Films that contain bromine: band gap, electron affinity and ionisation energy

The table holds calculated band gap, electron affinity and ionisation energy for 14 films that contain bromine. All runs used HSE06 in VASP. Structures had been relaxed with PBE prior to these runs.

| crystal | crystal structure | film | band gap (eV) | electron affinity (eV) | ionisation energy (eV) |
|---|---|---|---|---|---|
| SrBiBrO2(100) | Cmcm | 8.8 Å | 2.4 | 4.16 | 6.508 |
| Na3BrCl2(11-20) | P-6m2 | 6.0 Å | 5.1 | 1.95 | 7.094 |
| Rb2SnBr6(111) | Fm-3m | 6.4 Å | 2.8 | 4.53 | 7.301 |
| KScBr4(010) | Cmmm | 5.3 Å | 4.1 | 3.33 | 7.387 |
| Li4BrCl3(11-20) | R-3m | 9.3 Å | 5.7 | 1.51 | 7.202 |
| Na5Br4Cl(100) | I4/mmm | 8.4 Å | 4.8 | 2.07 | 6.853 |
| Ge3Br(0001) | – | 10 Å, H-capped, Br at the surface | 0.6 | 5.21 | 5.818 |
| NaBr(110) | rock salt | 8.5 Å | 4.8 | 2.13 | 6.948 |
| Sr3H4Br2(111) | – | 10 Å, Br at the surface | 3.0 | 4.32 | 7.316 |
| K2IBr(110) | P4/mmm | 14.8 Å | 4.3 | 1.68 | 5.979 |
| Cu3I2Br(100) | Imm2 | 6.3 Å | 2.2 | 3.77 | 6.004 |
| CsAlBr4(100) | Pnma | 12.6 Å | 5.6 | 2.10 | 7.681 |
| K6BrCl5(110) | P2/m | 11.8 Å | 4.5 | 1.75 | 6.245 |
| PbSbBrO2(100) | I4mm | 3.9 Å | 3.5 | 2.87 | 6.367 |

I see a tendency for a larger electron affinity to go with a smaller band gap. It is not without exceptions. Compare CsAlBr4(100) with K2IBr(110): CsAlBr4(100) has the larger electron affinity (2.10 eV versus 1.68 eV), but a band gap (5.6 eV) that is larger than that of K2IBr(110) (4.3 eV). The largest band gap in the table belongs to Li4BrCl3(11-20), at 5.7 eV, and the smallest to Ge3Br(0001), at 0.6 eV. For the 4 entries that contain chlorine, the mean band gap comes to 5.0 eV. For the others it is 3.3 eV.